# Calculated elastic constant C12 and elastic constant C13 of crystals of space group P3m1

The table lists the elastic constant C12 and elastic constant C13 of 19 crystals of space group P3m1, which we calculate with PET-MAD-S 1.6 in UPET.

```
crystal       C12 (GPa)  C13 (GPa)
NbVN2               191     192.30
Sc5Al3N8            121     136.81
HfMoSi               81     130.39
TaAl2WN4            160     124.32
NbSi2Ge2C           109     124.09
AlGa5P2N4            88      88.33
AlCuAgIr             94      87.88
Si2Sn3C3             65      82.29
AuPdSnSb             66      61.63
ZrSiSnC              76      56.15
MgCd2AsP             60      34.88
AlGa2SbP2            39      34.46
ZnCdHg4Te4S2         36      32.27
Al2SbP               43      32.12
Cd2HgTe3             31      26.96
Li6AlPb5             21      23.22
AlGa4InSb6           31      21.83
LiAlS2               39      20.01
Zn2AsI               31       6.85
```

In most cases, the crystal with the higher elastic constant C12 also has the higher elastic constant C13. LiAlS2 departs from this trend: its elastic constant C12 is higher than that of Cd2HgTe3 (39 GPa against 31 GPa), yet its elastic constant C13 is lower (20.01 GPa against 26.96 GPa). The highest elastic constant C12 belongs to NbVN2, with 191 GPa. At the other end, the elastic constant C12 of Li6AlPb5 is lowest, with 21 GPa.

The results do not reveal which of these crystals can be produced. Several of them remain purely theoretical.